This entry gives formation energy and Poisson's ratio for 9 crystals that contain oxygen. The values come from r2SCAN calculations in VASP 6.6.1.

| crystal | structure | formation energy (eV/atom) | Poisson's ratio |
|---|---|---|---|
| PbO2 | Pbcn | -1.00 | 0.34 |
| PbTiO3 | cubic perovskite | -2.56 | 0.27 |
| Al4CN2O | I-42m | -1.56 | 0.25 |
| AlAgO2 | R-3m | -2.23 | 0.34 |
| YBiO3 | P3m1 | -2.54 | 0.35 |
| MgCdO2 | P3m1 | -2.00 | 0.37 |
| HfO2 | Pca2_1 | -3.91 | 0.27 |
| BeMoO4 | F-43m | -2.40 | 0.35 |
| RuO2 | Pa-3 | -1.16 | 0.28 |

The highest Poisson's ratio is that of MgCdO2, at 0.37. The lowest Poisson's ratio is that of Al4CN2O, at 0.25. The Poisson's ratio does not follow the formation energy in any clear way in these data. Similar formation energy does not mean similar Poisson's ratio here. PbTiO3 and YBiO3 have -2.56 eV/atom and -2.54 eV/atom, but 0.27 and 0.35.